The table lists the maximum zone-centre phonon frequency without LO shift and band gap of 9 crystals of space group I-4m2, which we calculate with PBE in CP2K. The formula alone fixes the mean atomic mass, so the calculations do not affect it.

| crystal | max. phonon at Γ, no LO shift (cm⁻¹) | band gap (eV) | mean atomic mass (u) |
|---|---|---|---|
| Si4SnC5 | 868 | 1.3 | 29 |
| TiSi2C3 | 815 | 0.9 | 23 |
| Al2GaSb3 | 326 | 0.6 | 81 |
| Si2Ge | 471 | 0.6 | 43 |
| Si2Sn | 428 | 0.3 | 58 |
| Si2Pb | 404 | 0.0 | 88 |
| AlGa2As2N | 442 | 0.0 | 55 |
| SiSn | 397 | 0.0 | 73 |
| GeBi2Te2S2 | 214 | 0.0 | 116 |

Crystals with a higher mean atomic mass mostly have a lower maximum zone-centre phonon frequency without LO shift. An exception is Si4SnC5, whose mean atomic mass of 29 u is higher than that of TiSi2C3 (23 u), while its maximum zone-centre phonon frequency without LO shift, 868 cm⁻¹, is higher than that of TiSi2C3, 815 cm⁻¹. The series Si2Ge 471 cm⁻¹, Si2Sn 428 cm⁻¹, Si2Pb 404 cm⁻¹ shows a steady fall in the maximum zone-centre phonon frequency without LO shift as the element changes down its group.